This table reports the lattice parameter a and elastic constant C33 of 12 crystals of space group R-3m, calculated with optB88-vdW using CP2K. Mean atomic masses were obtained from the formulas and are not outputs of the calculations.

```
crystal   a (Å)  mean atomic mass (u)  C33 (GPa)
SiC        3.10                  20.0        481
ZrGeN2     3.30                  48.0        308
SiGe       3.97                  50.4        160
GaAgO2     3.04                  52.4        394
GeSnN2     3.36                  54.8        212
InAgO2     3.34                  63.7        291
HfGeN2     3.26                  69.8        322
AgBiO2     3.72                  87.2        180
As2Te2Se   4.05                  96.8         35
LaTlS2     4.28                 101.9         63
CsLaTe2    4.76                 131.8         47
HgPbTe2    4.56                 165.7         56
```

The lowest elastic constant C33 is found for As2Te2Se (35 GPa), the highest elastic constant C33 for SiC (481 GPa). Moving to entries with a larger lattice parameter a, one usually finds that the elastic constant C33 is lower. Compared with As2Te2Se, HgPbTe2 has a larger lattice parameter a (4.56 Å vs. 4.05 Å) and still a higher elastic constant C33 (56 GPa vs. 35 GPa), contrary to the trend. Averaged over the 3 entries that contain tellurium, the elastic constant C33 is 46 GPa, whereas the remaining crystals average 268 GPa.